# Table: product of resistivity and mean free path and elastic constant C44 of crystals that contain tantalum

Below are 19 crystals that contain tantalum. For each one, the table gives product of resistivity and mean free path and elastic constant C44. The values come from PBEsol calculations in the unnamed plane-wave code.

```
crystal   structure  resistivity × mean free path (×10⁻¹⁶ Ω m²)  C44 (GPa)
Ta2RuN3       P-62m                                        14.7       97.5
TaW2Mo      Heusler                                         8.5      110.3
TaNbC         P-3m1                                        27.2       89.2
TaWGe4       P4/mmm                                        19.2      171.3
HfTaNbN3       I4mm                                         6.1       66.3
TiTa3Ru2     P4/mmm                                        14.4       97.6
TiTaMoP3       P3m1                                        30.1      189.3
TaRhRu2      P4/mmm                                         5.8      212.1
TiTaNbC3       I4mm                                         8.8      188.0
TiTaWC3        I4mm                                         9.4      173.8
TaNb2C3       P-3m1                                         7.8      263.1
TiTaRu2     Heusler                                         9.4       93.5
Zr2Ta2CN       P3m1                                        17.1       41.9
TaMo2        P4/mmm                                         7.7       90.6
TaNbSi4      P4/mmm                                        12.9      191.6
Ta2Nb     CdI2 type                                         5.4       63.8
TaVCN         P-6m2                                         9.2      126.0
TaAlNiRu       P4mm                                         8.9       91.2
TaW2CN2       P-6m2                                        12.3      226.6
```

In this table, product of resistivity and mean free path and elastic constant C44 show no clear relation. TaNb2C3 and TaMo2 have nearly the same product of resistivity and mean free path: 7.8 ×10⁻¹⁶ Ω m² and 7.7 ×10⁻¹⁶ Ω m². Their elastic constant C44 differs clearly: 263.1 GPa against 90.6 GPa. The product of resistivity and mean free path ranges from 5.4 ×10⁻¹⁶ Ω m² for Ta2Nb to 30.1 ×10⁻¹⁶ Ω m² for TiTaMoP3.